Table of degree of spin polarisation near the Fermi level and maximum atomic spin moment for crystals that contain oxygen

Below are 10 crystals that contain oxygen. We calculated their degree of spin polarisation near the Fermi level and maximum atomic spin moment with RPBE, using VASP. The crystal structures were relaxed beforehand with another method, PBE. The mean atomic mass does not come from the calculations. You can get it from the formula alone.

```
crystal                    mean atomic mass (u)  degree of spin polarisation (%)  max. spin moment of an atom (μB)
SrVO3 (cubic perovskite)                  37.31                               18                              0.36
Ba2TaRuO6 (Fm-3m)                         65.27                               90                              0.77
VO2 (P4_2/mnm)                            27.65                               99                              1.06
TiRuO4 (Cmmm)                             35.49                               41                              1.07
LaCoO3 (R-3c)                             49.17                               70                              1.17
SrRu2PbO6 (I-42m)                         59.30                               35                              1.26
NaLaRu2O6 (I-42m)                         46.00                               37                              1.28
BaSrRu2O6 (I-42m)                         52.31                               32                              1.31
Sr2ZrRuO6 (C2/m)                          46.35                              100                              1.41
LaMnO3 (cubic perovskite)                 48.37                               21                              3.35
```

The maximum atomic spin moment spans from 0.36 μB for SrVO3 to 3.35 μB for LaMnO3. Mean atomic mass and maximum atomic spin moment seem unrelated in this set of crystals. Neither follows the other in a clear way.